Films that contain copper: band gap, ionisation energy and surface energy

Calculations with r2SCAN+D3(BJ)-ATM in the unnamed code provide the band gap, ionisation energy and surface energy of 10 films that contain copper, which are given in the table below.

```
crystal            crystal structure    film  band gap (eV)  ionisation energy (eV)  surface energy (J/m²)
Cu2GeS3(010)                      Cc  11.3 Å          0.745                   5.137                  0.620
ScIn2Cu3O6(010)                 C2/m  14.8 Å          0.841                   4.273                  1.206
GaCuO2(10-10)               P6_3/mmc   7.9 Å          0.930                   4.968                  1.054
AlGaCu2O4(11-20)               P-3m1   4.4 Å          1.130                   4.643                  1.575
Sr2ZnCu2S2O2(100)             I4/mmm   7.9 Å          1.167                   4.183                  1.020
AlCuSe2(110)                   I-42d  10.0 Å          1.479                   5.483                  0.595
GaCuS2(100)                   Pmn2_1   7.5 Å          1.568                   5.476                  0.515
CuBSe2(110)                    I-42d   3.7 Å          2.165                   5.825                  0.343
CuScO2(11-20)                   R-3m   9.6 Å          2.578                   4.257                  1.348
SrCu2S2(101)                  I4/mmm  10.7 Å          1.029                   4.527                  0.821
```

Of the crystals listed, AlGaCu2O4(11-20) has the highest surface energy, 1.575 J/m², and CuBSe2(110) the lowest, 0.343 J/m². A tendency can be seen in the table: a higher surface energy mostly comes with a lower ionisation energy.

AlGaCu2O4(11-20) and Sr2ZnCu2S2O2(100) form an exception: with surface energy values of 1.575 J/m² and 1.020 J/m², the ionisation energy of AlGaCu2O4(11-20) (4.643 eV) is higher than that of Sr2ZnCu2S2O2(100) (4.183 eV). Comparing GaCuO2(10-10) with SrCu2S2(101) yields one more exception: the surface energy is higher for GaCuO2(10-10) (1.054 J/m²) than for SrCu2S2(101) (0.821 J/m²), but the ionisation energy of GaCuO2(10-10) (4.968 eV) is higher than that of SrCu2S2(101) (4.527 eV).